Calculated here with PBEsol in VASP 6.6.1: volume per atom and degree of spin polarisation near the Fermi level of 19 crystals that contain cobalt, one row per crystal. Unlike the other columns, the mean atomic mass was not obtained from the calculations. It follows from the formula.

| crystal | volume per atom (Å³) | mean atomic mass (u) | degree of spin polarisation (%) |
|---|---|---|---|
| CoAg3 (Pmm2) | 15.2 | 95.6 | 71.79 |
| AlCoAg2 (R-3m) | 14.9 | 75.4 | 56.89 |
| CoAuAs (P-62m) | 14.8 | 110.3 | 56.18 |
| MnCoPt6 (Pmm2) | 14.3 | 160.5 | 9.58 |
| LuCo2 (cubic Laves) | 14.0 | 97.6 | 52.10 |
| ZnCo3Au3Pd (P4mm) | 13.9 | 117.4 | 73.47 |
| Nb3Co3SiGe2 (P-6) | 13.6 | 69.9 | 8.20 |
| TiIn2CoN4 (P-6m2) | 12.9 | 49.1 | 57.54 |
| Co2RhIr (P2/m) | 12.7 | 103.2 | 42.15 |
| TbCoAgB2 (I-4m2) | 12.2 | 69.5 | 50.10 |
| Co3IrSi4 (Pm) | 12.0 | 60.2 | 18.43 |
| FeCo2Pd (P2/m) | 11.8 | 70.0 | 67.85 |
| FeCo6Pd (Pmm2) | 11.1 | 64.5 | 67.13 |
| CoNiCu2 (Imm2) | 10.9 | 61.2 | 67.07 |
| AlCo6Cu (P4/mmm) | 10.8 | 55.5 | 78.81 |
| Mn2Fe5Co (Amm2) | 10.8 | 56.0 | 36.29 |
| AlCoNO (Pmc2_1) | 10.7 | 29.0 | 48.57 |
| MnCo2Ni5 (Cmmm) | 10.6 | 58.3 | 38.98 |
| Fe4Co4N (I4/mmm) | 10.4 | 52.6 | 53.44 |

Knowing the volume per atom of a crystal here says little about its degree of spin polarisation near the Fermi level.